**Calculated minimum direct gap, volume per atom, formation energy and effective electron mass for crystals of space group Cmmm**

For 6 crystals of space group Cmmm, minimum direct gap, volume per atom, formation energy and effective electron mass were computed at the PBE level with SIESTA, as listed below.

<table>
<tr><th>crystal</th><th>minimum direct gap (eV)</th><th>volume per atom (Å³)</th><th>formation energy (eV/atom)</th><th>electron mass (mₑ)</th></tr>
<tr><td>HfSiSn2O8</td><td>1.629</td><td>11.6</td><td>−2.2190</td><td>0.27</td></tr>
<tr><td>Sr3ZrSn2O9</td><td>2.300</td><td>14.3</td><td>−2.6557</td><td>0.29</td></tr>
<tr><td>SrLi2TaNbO7</td><td>1.738</td><td>12.2</td><td>−2.8042</td><td>0.42</td></tr>
<tr><td>BaZr2PbO6</td><td>3.370</td><td>14.8</td><td>−3.0500</td><td>0.60</td></tr>
<tr><td>AlCuF4</td><td>0.719</td><td>12.7</td><td>−2.5975</td><td>0.65</td></tr>
<tr><td>VGaO4</td><td>0.420</td><td>10.3</td><td>−2.0584</td><td>0.71</td></tr>
</table>

The formation energy is highest for VGaO4 at −2.0584 eV/atom and lowest for BaZr2PbO6 at −3.0500 eV/atom. The minimum direct gap and the formation energy tend to move in opposite directions across the table. Counterexample: HfSiSn2O8, minimum direct gap 1.629 eV, formation energy −2.2190 eV/atom, against AlCuF4, minimum direct gap 0.719 eV, formation energy −2.5975 eV/atom. The minimum direct gap is larger for HfSiSn2O8, the formation energy higher.